### Calculated effective electron mass and band gap of crystals that contain selenium

We calculated the effective electron mass and band gap of 6 crystals that contain selenium with PBEsol+D3 in GPAW 26.7.0 and list the results below. The crystal structures had been relaxed beforehand with PBE. The mean atomic mass is independent of the calculations, being determined by the formula.

| crystal | electron mass (mₑ) | mean atomic mass (u) | band gap (eV) |
|---|---|---|---|
| K8SeS3 (Pm-3m) | 0.3 | 41 | 2.2 |
| K8Se3S (Pm-3m) | 0.3 | 48 | 2.0 |
| Zn4TeSe3 (P-43m) | 0.1 | 78 | 0.9 |
| Ga2CdSe4 (I-4) | 0.1 | 81 | 1.3 |
| Mg2CdHgSe4 (Pmm2) | 0.1 | 85 | 0.8 |
| Zn3CdTe2Se2 (P-4m2) | 0.1 | 90 | 0.6 |

- The smallest band gap, 0.6 eV, belongs to Zn3CdTe2Se2, and the largest, 2.2 eV, to K8SeS3.
- Ordered by mean atomic mass, the crystals fall roughly into the reverse order of band gap.
- One departure from this trend concerns Ga2CdSe4 and Zn4TeSe3. Although the mean atomic mass of Ga2CdSe4 is higher (81 u versus 78 u), its band gap is larger (1.3 eV versus 0.9 eV).
- A mean band gap of 0.9 eV is found for the 3 crystals that contain cadmium, compared with 1.7 eV for all others.

PBEsol+D3 usually gives band gaps below the measured values.